Listed below are 9 crystals that contain selenium with their maximum atomic spin moment and degree of spin polarisation near the Fermi level, all calculated with PBEsol in SIESTA. Geometries come from an earlier relaxation with PBE.

| crystal | structure | max. spin moment of an atom (μB) | degree of spin polarisation (%) |
|---|---|---|---|
| MnGaCu2Se4 | I-4 | 4.05 | 99.15 |
| Cr3Se4 | C2/m | 3.43 | 94.75 |
| BaV2PbSe6 | P-6m2 | 1.09 | 71.76 |
| ZnCd2NiSe4 | Pm | 1.26 | 60.41 |
| FeCuSeO | P3m1 | 3.61 | 52.66 |
| CrSe | NiAs type | 3.90 | 42.34 |
| TaVSe5 | I4mm | 0.94 | 38.72 |
| V2SeS | P-6m2 | 1.93 | 38.15 |
| MnNiTeSe | P3m1 | 3.89 | 37.15 |

Among all entries, MnGaCu2Se4 shows the highest degree of spin polarisation near the Fermi level (99.15 %) and MnNiTeSe the lowest (37.15 %). In this set, knowing the maximum atomic spin moment of a crystal says little about its degree of spin polarisation near the Fermi level.